**Computed lattice parameter a, minimum direct gap and effective hole mass for crystals of space group P3m1**

This table lists the lattice parameter a, minimum direct gap and effective hole mass of 11 crystals of space group P3m1, calculated with r2SCAN+rVV10 in VASP.

```
crystal,a (Å),minimum direct gap (eV),hole mass (mₑ)
ScGe2SbTe5,4.2044,0.4,0.1
In2TeSe,4.1762,0.5,0.2
Ga2TeSe,3.9259,0.8,0.2
Al3SbAs2,4.1227,1.2,0.3
PbSnS2,4.9153,1.1,0.3
SnAsBr,3.9924,1.1,0.3
GaBP2,3.4975,1.3,0.3
ZnPbS2,3.8784,1.7,0.6
SnPBr,3.8780,1.3,0.6
HfSnS4,3.6432,2.1,0.9
W2MoTe6,3.5493,1.0,1.3
```

The effective hole mass and the lattice parameter a mostly move in opposite directions, so a larger effective hole mass usually means a smaller lattice parameter a. Compare PbSnS2 with Ga2TeSe. Although the effective hole mass of PbSnS2 is larger (0.3 mₑ against 0.2 mₑ), its lattice parameter a is larger, at 4.9153 Å against 3.9259 Å. ZnPbS2 and GaBP2 also go against the trend. ZnPbS2 has the larger effective hole mass (0.6 mₑ against 0.3 mₑ), yet its lattice parameter a is larger (3.8784 Å against 3.4975 Å).